Using MACE 0.3.16 and MACE-MPA-0+D3(BJ), we calculated the defect formation energy and maximum shift of a host atom for 7 lithium interstitials in crystals that contain sulfur, and the table shows the results.

| crystal | crystal structure | defect | defect formation energy (eV) | max. shift of a host atom (Å) |
|---|---|---|---|---|
| GaInS2 | P-6m2 | Li interstitial, cell of 33 atoms | −1.682 | 0.073 |
| Al8Se7S | Cm | Li interstitial, cell of 33 atoms | −1.308 | 0.084 |
| Zn2SeS | P-4m2 | Li interstitial, cell of 33 atoms | −0.649 | 0.096 |
| W2Mo2Se7S | Cm | Li interstitial, cell of 25 atoms | −1.317 | 0.122 |
| CdZnS2 | P3m1 | Li interstitial, cell of 37 atoms | −1.050 | 0.130 |
| CdS | rock salt | Li interstitial, cell of 33 atoms | −1.036 | 0.271 |
| WS2 | P6_3/mmc | Li interstitial, cell of 25 atoms | −1.773 | 0.956 |

Knowing the defect formation energy of a crystal here tells you little about its maximum shift of a host atom. The defect energies are for neutral defects, with atoms exchanged with the pure elements.